For 7 films with (10-10) faces, the table gives work function and density of states near the Fermi level. The values come from RPBE calculations that I run in SIESTA 5.4.2. I relaxed the crystal structures beforehand with PBEsol, a different method from the one behind these values.

<table>
<tr><th>crystal</th><th>crystal structure</th><th>film</th><th>work function (eV)</th><th>DOS within 0.2 eV of the Fermi level (states/eV per atom)</th></tr>
<tr><td>Ta6Nb3C2N7(10-10)</td><td>–</td><td>14 Å, C at the surface</td><td>4.3</td><td>0.310</td></tr>
<tr><td>Li5Mg(10-10)</td><td>P-62m</td><td>13.7 Å</td><td>2.3</td><td>0.533</td></tr>
<tr><td>HfTiN2(10-10)</td><td>P-3m1</td><td>7.9 Å</td><td>3.5</td><td>0.389</td></tr>
<tr><td>NaLi6Sc(10-10)</td><td>R-3m</td><td>7.2 Å</td><td>2.1</td><td>0.804</td></tr>
<tr><td>CoCuSn2(10-10)</td><td>P-3m1</td><td>6.9 Å</td><td>3.9</td><td>0.669</td></tr>
<tr><td>Ta2NbN3(10-10)</td><td>–</td><td>14 Å, N at the surface</td><td>4.3</td><td>0.393</td></tr>
<tr><td>Ta6Nb3P2N7(10-10)</td><td>–</td><td>14 Å, P at the surface</td><td>4.8</td><td>0.344</td></tr>
</table>

The work function is largest for Ta6Nb3P2N7(10-10), at 4.8 eV, and smallest for NaLi6Sc(10-10), at 2.1 eV. As a rule, though not a strict one, a crystal with a higher density of states near the Fermi level has a smaller work function.

Compare CoCuSn2(10-10) with Li5Mg(10-10). The density of states near the Fermi level is 0.669 states/eV per atom for CoCuSn2(10-10) and 0.533 states/eV per atom for Li5Mg(10-10). The work function is 3.9 eV and 2.3 eV. So CoCuSn2(10-10) has the higher density of states near the Fermi level and yet the larger work function. The mean work function is 4.5 eV among the crystals that contain niobium (there are 3) and 3.0 eV among the others.